## Surface energy and mean nearest-neighbour distance for a set of films with (001) faces

For 10 films with (001) faces, the surface energy and mean nearest-neighbour distance given below were obtained from SevenNet-l3i5 calculations carried out in SevenNet.

```
crystal	crystal structure	film	surface energy (J/m²)	mean nearest-neighbour distance (Å)
Ta2NbV2C5(001)	Immm	15.3 Å	2.828	2.138
NbPt8(001)	I4/mmm	7.8 Å	1.679	2.715
SnO2(001)	P4_2/mnm	6.4 Å	1.609	2.009
LuNbO4(001)	P2/c	10.5 Å	0.811	1.960
Ti3Sn2Sb2(001)	C2/m	10.7 Å	0.546	2.737
Fe2As(001)	P4/nmm	11.6 Å	0.536	2.509
Sr2NF(001)	Fd-3m	7.9 Å	0.430	2.580
CaSe(001)	rock salt	14.9 Å	0.350	2.950
SnSb(001)	rock salt	15.2 Å	0.232	3.013
Sn(001)	I4_1/amd	6.5 Å	0.201	2.966
```

A larger mean nearest-neighbour distance is, for most entries, accompanied by a lower surface energy. The trend does not hold for Ta2NbV2C5(001) and LuNbO4(001). Although the mean nearest-neighbour distance of Ta2NbV2C5(001), 2.138 Å, is larger than that of LuNbO4(001), 1.960 Å, the surface energy of Ta2NbV2C5(001) (2.828 J/m²) is higher than that of LuNbO4(001) (0.811 J/m²). Likewise, NbPt8(001) combines a larger mean nearest-neighbour distance than Fe2As(001) (2.715 Å versus 2.509 Å) with a higher surface energy (1.679 J/m² versus 0.536 J/m²). For the crystals that contain niobium, 3 in number, the surface energy averages 1.773 J/m². The others average 0.558 J/m². NbPt8(001) and Ti3Sn2Sb2(001) have nearly the same mean nearest-neighbour distance (2.715 Å and 2.737 Å) but clearly different surface energies (1.679 J/m² and 0.546 J/m²).